Crystals that contain strontium: transverse speed of sound, maximum zone-centre phonon frequency without LO shift, Poisson's ratio and elastic constant C13

The table lists the transverse speed of sound, maximum zone-centre phonon frequency without LO shift, Poisson's ratio and elastic constant C13 of 15 crystals that contain strontium. All values were calculated with SevenNet-l3i5 in SevenNet.

```
crystal     structure  transverse speed of sound (km/s)  max. phonon at Γ, no LO shift (cm⁻¹)  Poisson's ratio  C13 (GPa)
SrSnF4           R-3m                              2.39                                281.25             0.33         51
SrHfCu10       P6/mmm                              2.07                                297.87             0.35         82
BaSrIN            R3m                              1.84                                307.17             0.30         20
BaSrPb2O6      P4/mmm                              2.73                                577.31             0.28         57
Ba2SrNb3O9      P-3m1                              3.48                                580.76             0.31        130
BaSrIrO4         I4mm                              2.57                                582.80             0.31         67
Sr4ZrO6          R-3c                              2.97                                591.90             0.28         47
Sr3Nb2SnO9     P4/mmm                              3.56                                639.19             0.30         85
Sr2SnPbO6      P4/mmm                              2.81                                662.57             0.31         62
Sr2TaRuO6      P4/mmm                              3.15                                739.57             0.32        105
Sr3Zr2SnO9     P4/mmm                              4.00                                743.49             0.26         74
Ba2SrZr3O9      P-3m1                              3.88                                791.72             0.26        100
Sr2TiPbO6        P4mm                              2.25                                793.12             0.28         52
BaSr2Hf3O9      P-3m1                              3.54                                806.76             0.25        106
SrHfAl2O6      P4/mmm                              4.12                                932.21             0.25        106
```

SrHfAl2O6 has the highest maximum zone-centre phonon frequency without LO shift of the table, 932.21 cm⁻¹. SrSnF4 has the lowest, 281.25 cm⁻¹. Crystals with a higher maximum zone-centre phonon frequency without LO shift mostly have a lower Poisson's ratio. Compare Sr2TaRuO6 with BaSrPb2O6. Sr2TaRuO6 has the higher maximum zone-centre phonon frequency without LO shift of the two, 739.57 cm⁻¹ against 577.31 cm⁻¹. Its Poisson's ratio is still higher, 0.32 against 0.28. This pair is an exception.